Using GPAW and r2SCAN, I worked out the formation energy and Fermi velocity of 15 crystals of space group P4/mmm that contain copper. The results are gathered in the table. Unlike the other values, the mean atomic mass comes straight from the chemical formula.

```
crystal	formation energy (eV/atom)	mean atomic mass (u)	mean Fermi velocity (×10⁵ m/s)
CdCu	0.041	88	14.38
GaCu2Ag	-0.002	76	11.08
Al2Cu	-0.043	39	10.87
CuPbPF	-0.672	80	10.82
CuAg	0.116	86	10.41
ZnCuH2	0.556	33	9.20
Al2CuRh	-0.689	55	7.38
CaCuO2	-1.961	34	6.80
TaAlCu2	-0.121	84	6.47
CuPt2W	-0.255	159	6.12
VCu3	0.066	60	3.84
Nb2CuRu	-0.039	88	3.23
NiCu	0.091	61	3.22
NaCuO2	-0.857	30	2.80
Ti2CuRu	-0.430	65	2.76
```

Here the formation energy and the Fermi velocity appear to go their own ways. The highest Fermi velocity in the table belongs to CdCu, at 14.38 ×10⁵ m/s, and the lowest to Ti2CuRu, at 2.76 ×10⁵ m/s.